Calculated maximum atomic spin moment and gap between filled and empty levels of point defects in crystals that contain oxygen

Below are 8 point defects in crystals that contain oxygen with their maximum atomic spin moment and gap between filled and empty levels. Each value was computed in the unnamed plane-wave code at the HSE03 level. Before these calculations, the geometries were relaxed with r2SCAN.

```
crystal	crystal structure	defect	max. spin moment of an atom (μB)	gap between filled and empty levels (eV)
CsBe2BO3F2	R32	Cl-doped, cell of 36 atoms	0.1	0.5
SrTiO3	cubic perovskite	O interstitial, cell of 41 atoms	1.2	2.5
La2Ti2O7	Fd-3m	Nb-doped, cell of 44 atoms	0.6	0.5
Mg2Al3GaO8	R-3m	Al vacancy, cell of 27 atoms	0.5	0.0
GaBO3	R-3c	Zn-doped, cell of 40 atoms	0.2	0.0
Li2CuWMoO8	P1	Li vacancy (site 1 of 2), cell of 25 atoms	0.8	1.1
ScAlIn2O6	P-6m2	N-doped, cell of 30 atoms	0.6	3.1
Zn3CdO4	P3m1	Cd vacancy (site 2 of 2), cell of 47 atoms	0.5	0.0
```

A larger maximum atomic spin moment usually goes with a larger gap between filled and empty levels in this table. The Al vacancy in Mg2Al3GaO8 goes against this. Its maximum atomic spin moment is larger than that of Cl-doped CsBe2BO3F2 (0.5 μB against 0.1 μB). Yet its gap between filled and empty levels is smaller (0.0 eV against 0.5 eV).